## Survey of crystals of space group Cm with respect to effective electron masses

Calculations with r2SCAN in the unnamed plane-wave code were carried out for 17 crystals of space group Cm. The table gives the resulting effective electron masses. The atomic positions and cell parameters were fixed at the result of a preceding relaxation with PBEsol. The mean atomic mass requires no calculation of the crystal, as it is fixed by the chemical formula.

<table>
<tr><th>crystal</th><th>mean atomic mass (u)</th><th>electron mass (mₑ)</th></tr>
<tr><td>Sc2AlGaSiO8</td><td>26.36</td><td>1.135</td></tr>
<tr><td>Al2In4As3P3</td><td>69.24</td><td>0.098</td></tr>
<tr><td>Al5In2Sb4AsP2</td><td>70.60</td><td>0.401</td></tr>
<tr><td>Sc2In4O9</td><td>46.21</td><td>0.289</td></tr>
<tr><td>AlInO3</td><td>37.96</td><td>0.297</td></tr>
<tr><td>ZnCd2HgSe4</td><td>100.83</td><td>0.078</td></tr>
<tr><td>Al2GaInS6</td><td>43.09</td><td>0.584</td></tr>
<tr><td>Ca5CdO6</td><td>34.07</td><td>0.441</td></tr>
<tr><td>ZrHfGe2O8</td><td>45.25</td><td>0.538</td></tr>
<tr><td>Sc5InO9</td><td>32.24</td><td>1.138</td></tr>
<tr><td>Mg5ZnO6</td><td>23.57</td><td>0.351</td></tr>
<tr><td>GdAl2GaO6</td><td>37.69</td><td>0.507</td></tr>
<tr><td>AlGa2InO6</td><td>37.72</td><td>0.282</td></tr>
<tr><td>MnCdTeSe</td><td>93.48</td><td>0.172</td></tr>
<tr><td>Sc2GaInSiO8</td><td>33.12</td><td>0.503</td></tr>
<tr><td>Al2GaInSe6</td><td>71.23</td><td>0.156</td></tr>
<tr><td>CdSn5O6</td><td>66.83</td><td>0.289</td></tr>
</table>

A higher mean atomic mass mostly goes together with a smaller effective electron mass in this table. Not every pair follows the trend, however. Al2GaInS6 has a higher mean atomic mass than Mg5ZnO6, with 43.09 u compared with 23.57 u, but its effective electron mass of 0.584 mₑ is larger than the 0.351 mₑ of Mg5ZnO6. Among the crystals in the table, 4 contain scandium. Their mean effective electron mass is 0.766 mₑ, while that of the rest is 0.323 mₑ.